This table holds the calculated maximum atomic spin moment and volume per atom of 16 crystals that contain manganese. The calculations were done in VASP 6.6.1 at the PBE+U level. Keep in mind that the mean atomic mass comes from the chemical formula, not from the calculations.

```
crystal             max. spin moment of an atom (μB)  mean atomic mass (u)  volume per atom (Å³)
Cs2ZrMn3F12 (R-3m)                              4.67                    42                  19.4
MnFeAs2O7 (C2)                                  4.64                    34                  13.0
GdMn4Si2 (Pnnm)                                 6.90                    62                  14.0
MnNi2O4 (spinel)                                3.96                    34                  10.6
NbMn2NiO8 (C2/c)                                3.34                    32                  10.5
Mn3NiAg4O8 (C2/m)                               3.94                    49                  11.9
NaLi2MnF6 (P2_1/c)                              3.83                    21                  11.6
KVMnO4 (Pnma)                                   4.61                    30                  14.5
KNaMnF5 (C2/m)                                  3.84                    27                  15.5
LuMn3Ni4O12 (Im-3)                              3.94                    38                   9.9
Hf2MnTlF11 (C2/m)                               4.70                    55                  16.6
Mn3SiO5 (C2/m)                                  4.63                    30                  12.0
Mn2Tl14O9 (P3)                                  4.51                   125                  26.0
Li2Mn3O6 (P-1)                                  3.83                    25                  10.3
K2MnB4O9 (C2)                                   3.17                    20                  13.5
Rb4MnCd3F12 (R-3m)                              4.66                    48                  18.7
```

GdMn4Si2 has the largest maximum atomic spin moment of all entries (6.90 μB), while K2MnB4O9 has the smallest (3.17 μB). On the whole, a larger maximum atomic spin moment tends to come with a higher mean atomic mass. This does not hold for Cs2ZrMn3F12 and Mn2Tl14O9. The maximum atomic spin moment of Cs2ZrMn3F12 is larger (4.67 μB against 4.51 μB), but its mean atomic mass of 42 u is lower than the 125 u of Mn2Tl14O9.